### Crystals of three elements: minimum direct gap and effective electron mass

The table below lists the minimum direct gap and effective electron mass of 10 crystals of three elements. All values were calculated with PBE+D3(BJ) using Quantum ESPRESSO.

| crystal | structure | minimum direct gap (eV) | electron mass (mₑ) |
|---|---|---|---|
| InBiSe3 | C2/m | 0.46 | 0.32 |
| Bi4Te3S3 | Cm | 0.49 | 0.29 |
| AlCuBr4 | Cmmm | 0.52 | 0.30 |
| ZnSnSe2 | R3m | 0.72 | 0.34 |
| AlCuCl4 | Cmmm | 1.26 | 0.41 |
| ZnSnO2 | P4/nmm | 1.49 | 0.38 |
| Al3B5N8 | Pm | 2.09 | 1.16 |
| CdPbI4 | P2/m | 2.51 | 0.51 |
| InClO | Pmmn | 2.66 | 0.33 |
| Cd2HgCl6 | C2/m | 2.69 | 0.46 |

There is a tendency in the table for the minimum direct gap to be larger where the effective electron mass is larger. AlCuCl4 and InClO are one example that goes against this tendency. AlCuCl4 has the larger effective electron mass (0.41 mₑ against 0.33 mₑ), but its minimum direct gap is smaller: 1.26 eV against 2.66 eV. Of all the crystals listed, Cd2HgCl6 has the largest minimum direct gap, at 2.69 eV. The smallest minimum direct gap belongs to InBiSe3, at 0.46 eV. The mean minimum direct gap is 2.20 eV for the 3 crystals that contain chlorine, and 1.18 eV for those that do not.